Here are minimum direct gap, density and mean nearest-neighbour distance for 14 crystals that contain oxygen. None of these are measured. They were calculated with PBE+D3 in CP2K.

```
crystal      structure  minimum direct gap (eV)  density (g/cm³)  mean nearest-neighbour distance (Å)
Ba2Ga2HgO6        R-3m                     0.68              6.0                                2.029
KIO3               R3m                     1.84              3.9                                2.118
Ba2BiSbO6          R-3                     2.15              7.1                                2.229
Al2O3             C2/m                     4.85              3.6                                1.794
SiO2               R32                     5.63              2.1                                1.621
Mg2ZnO3          P-3m1                     2.91              4.6                                2.125
GeCO4             P2_1                     3.71              3.9                                1.524
KIO3                P1                     2.14              3.9                                2.083
MgZn3O4             Cm                     1.24              4.8                                1.992
LaCuO2            R-3m                     2.67              5.3                                1.982
AlAgO2            R-3m                     2.85              6.2                                1.975
Bi4PClO4          C2/m                     0.26              8.3                                2.428
Li2Mg2Pb2O5      P-3m1                     0.61              6.9                                2.212
LaAgO2        P6_3/mmc                     2.85              5.9                                2.162
```

There is a tendency here. A higher density mostly means a larger mean nearest-neighbour distance. The tendency does not hold for AlAgO2 and KIO3 (R3m). The density is 6.2 g/cm³ for AlAgO2 and 3.9 g/cm³ for KIO3 (R3m). The mean nearest-neighbour distance is 1.975 Å for AlAgO2 and 2.118 Å for KIO3 (R3m), so smaller for AlAgO2. Compare also Ba2Ga2HgO6 with Mg2ZnO3. The density is higher for Ba2Ga2HgO6 (6.0 g/cm³) than for Mg2ZnO3 (4.6 g/cm³). The mean nearest-neighbour distance of Ba2Ga2HgO6 (2.029 Å) is nevertheless smaller than that of Mg2ZnO3 (2.125 Å). The largest mean nearest-neighbour distance in the table belongs to Bi4PClO4. The smallest belongs to GeCO4.